The table summarizes PBE results from Quantum ESPRESSO for the maximum atomic spin moment and gap between filled and empty levels of 11 point defects in crystals that contain silicon. The geometries were taken from an earlier relaxation carried out with PBEsol.

| crystal | crystal structure | defect | max. spin moment of an atom (μB) | gap between filled and empty levels (eV) |
|---|---|---|---|---|
| Ti2Pt2SiGe | R3m | Ti-on-Pt antisite (next to 3 Ge, 1 Si and 4 Ti), cell of 24 atoms | 1.04 | 0.00 |
| Hf2SiGeO8 | I-4m2 | 12.5% N | 0.51 | 0.37 |
| ScInSi2O7 | C2 | 14.3% N | 0.48 | 0.76 |
| CoSi | P2_13 | 25% Fe | 0.42 | 0.00 |
| Si5GeN8 | I-4 | C-doped, cell of 28 atoms | 0.38 | 1.01 |
| Si3N4 | I-43d | C-doped, cell of 28 atoms | 0.37 | 0.99 |
| Si2GeO6 | C2 | Bi-doped, cell of 36 atoms | 0.15 | 0.48 |
| Si3GeO8 | P-4 | Al-doped, cell of 24 atoms | 0.14 | 0.00 |
| SiGeN2O | P2_1 | 25% F | 0.13 | 0.53 |
| Si2GeN4 | Cc | N vacancy (site 1 of 4), cell of 27 atoms | 0.06 | 0.16 |
| SiSn | P3m1 | Si vacancy (site 2 of 3), cell of 23 atoms | 0.00 | 0.00 |

Splitting the table helps here: the 4 crystals that contain nitrogen average 0.67 eV in gap between filled and empty levels, the remaining ones 0.23 eV. The maximum atomic spin moment does not follow the gap between filled and empty levels in any clear way across this set.